Below are 19 crystals of space group R3m that contain nitrogen with their formation energy, Poisson's ratio, Young's modulus and bulk modulus. All values are calculated, with PET-OMat-S in UPET.

\begin{tabular}{lrrrr}
\hline
crystal & formation energy (eV/atom) & Poisson's ratio & Young's modulus (GPa) & bulk modulus (GPa) \\
\hline
Ga4Sb2PN & 0.0266 & 0.40 & 32.1 & 56 \\
Al4As2PN & -0.4676 & 0.33 & 83.6 & 82 \\
YGaN2 & -0.8307 & 0.37 & 87.9 & 114 \\
YAlN2 & -1.2199 & 0.35 & 115.6 & 127 \\
AlGa4P4N & -0.3887 & 0.27 & 118.6 & 85 \\
AlGa6P4N3 & -0.2844 & 0.25 & 138.8 & 93 \\
Zr3N2 & -1.4261 & 0.34 & 155.5 & 165 \\
CaHfPN & -1.3102 & 0.25 & 168.2 & 112 \\
Al4PN3 & -1.0097 & 0.26 & 199.0 & 140 \\
Al5B2N7 & -1.1336 & 0.30 & 260.7 & 214 \\
YSc3InN5 & -1.4485 & 0.24 & 280.5 & 178 \\
Al2GaB2N5 & -0.8362 & 0.29 & 283.5 & 223 \\
Sc3AlInN5 & -1.3089 & 0.26 & 286.4 & 195 \\
YSc2Al2N5 & -1.5105 & 0.25 & 296.2 & 198 \\
ZrCrCN & -0.7228 & 0.26 & 337.3 & 232 \\
ScAl2GaN4 & -1.0743 & 0.24 & 343.0 & 222 \\
ZrHf3CN3 & -1.6307 & 0.24 & 365.2 & 238 \\
Zr2Ti5C3N4 & -1.3712 & 0.24 & 387.9 & 249 \\
Zr3HfC3N & -1.1981 & 0.21 & 391.9 & 224 \\
\hline
\end{tabular}

Of the crystals listed, Zr3HfC3N has the highest Young's modulus (391.9 GPa) and Ga4Sb2PN the lowest Young's modulus (32.1 GPa). In most pairs of crystals, the one with the higher bulk modulus also has the higher Young's modulus.

The tendency does not hold for YGaN2 and AlGa4P4N. The bulk modulus of YGaN2 is higher (114 GPa against 85 GPa), but its Young's modulus (87.9 GPa) is lower than that of AlGa4P4N (118.6 GPa). The same break occurs between YAlN2 and AlGa6P4N3, too. In my data YAlN2 has a bulk modulus of 127 GPa and AlGa6P4N3 one of 93 GPa, so the bulk modulus of YAlN2 is higher. Even so, the Young's modulus of YAlN2 comes out at 115.6 GPa, which is lower than the 138.8 GPa of AlGa6P4N3. Averaged over the 4 crystals that contain carbon, the Young's modulus is 370.6 GPa. For the rest it is 190.0 GPa.